### Calculated volume per atom and elastic constant C11 of crystals of two elements

The table collects the calculated volume per atom and elastic constant C11 of 9 crystals of two elements, obtained with PBE+D3(BJ) as implemented in CP2K.

| crystal | volume per atom (Å³) | C11 (GPa) |
|---|---|---|
| InSn (NiAs type) | 29.130 | 48.0 |
| AgBr (zinc blende) | 30.137 | 32.8 |
| RbCl (rock salt) | 36.362 | 40.3 |
| Ag2Hg (P6/mmm) | 18.765 | 127.7 |
| Ba3Si (P6_3/mcm) | 55.013 | 13.9 |
| In2O (Pn-3m) | 22.132 | 62.9 |
| SrAu2 (P6/mmm) | 24.906 | 118.8 |
| AgTe (zinc blende) | 30.880 | 48.7 |
| AlP (zinc blende) | 20.267 | 130.8 |

Values of the elastic constant C11 range from 13.9 GPa for Ba3Si to 130.8 GPa for AlP. In most cases, the elastic constant C11 is lower where the volume per atom is larger. An exception to this tendency is provided by RbCl and AgBr: RbCl has the larger volume per atom of the two (36.362 Å³ against 30.137 Å³), yet its elastic constant C11 (40.3 GPa) is higher than that of AgBr (32.8 GPa).